**On the shear modulus, volume per atom and Debye temperature of crystals that contain hafnium**

The table lists shear modulus, volume per atom and Debye temperature for 12 crystals that contain hafnium, calculated with SevenNet-l3i5 in SevenNet 0.13.0.

```
crystal	shear modulus (GPa)	volume per atom (Å³)	elastic Debye temperature (K)
HfCu (CsCl type)	33.6	16.93	220
HfGa6W (C2/m)	20.4	16.15	190
Hf2NiPt5Si8 (Pm)	17.9	15.84	176
HfNbAlC (P-6m2)	67.0	15.83	380
K4ZrHfF12 (C2)	17.1	15.12	279
ZrHfPb2O6 (R3m)	52.5	14.96	333
HfFe2W (P4/mmm)	42.4	14.62	244
Y4Zr3HfO14 (R-3m)	86.2	13.48	538
ZrHfSn2O8 (Pm)	47.9	12.18	374
Hf2TiTaO8 (P2/m)	80.1	12.14	455
HfZn4SnO8 (P2/m)	57.1	12.10	424
Zr2HfN3 (C2/c)	122.3	12.06	527
```

With 122.3 GPa, Zr2HfN3 tops the table in shear modulus. At the bottom is K4ZrHfF12, with 17.1 GPa. Broadly, a crystal with a higher Debye temperature also has a higher shear modulus. This does not hold for K4ZrHfF12 and HfCu. Although K4ZrHfF12 has the higher Debye temperature (279 K against 220 K), its shear modulus of 17.1 GPa is lower than the 33.6 GPa of HfCu.